For 17 crystals of space group R-3m I ran PET-MAD-S 1.6 calculations in UPET. The table shows the resulting Debye temperature and bulk modulus.

| crystal | elastic Debye temperature (K) | bulk modulus (GPa) |
|---|---|---|
| AuSn | 118.6 | 66.2 |
| Pb5Te2S3 | 189.7 | 48.5 |
| LiAgCl2 | 236.7 | 39.1 |
| Sn2SeS | 246.0 | 52.3 |
| Ra2SrP2O8 | 261.1 | 70.0 |
| Ni3Sn2P2 | 296.5 | 99.9 |
| GeSnS2 | 309.3 | 56.5 |
| GaAs | 310.9 | 62.3 |
| SrCdF4 | 332.1 | 90.9 |
| SrZrAs2 | 341.2 | 68.7 |
| In2CS | 378.0 | 104.5 |
| NaYF4 | 428.6 | 57.6 |
| ZnAl4Pd | 434.6 | 95.1 |
| Zr5HfN8 | 540.7 | 219.6 |
| Hf3Si3N8 | 664.0 | 253.7 |
| Al2Ga5N7 | 787.6 | 254.2 |
| ScVN2 | 856.4 | 256.4 |

I see a tendency for a higher bulk modulus to come with a higher Debye temperature, with a few entries that don't follow it. One case that doesn't fit is Ni3Sn2P2 compared with NaYF4. The bulk modulus of Ni3Sn2P2 is 99.9 GPa and that of NaYF4 is 57.6 GPa, but the Debye temperature of Ni3Sn2P2 (296.5 K) is lower than the 428.6 K of NaYF4.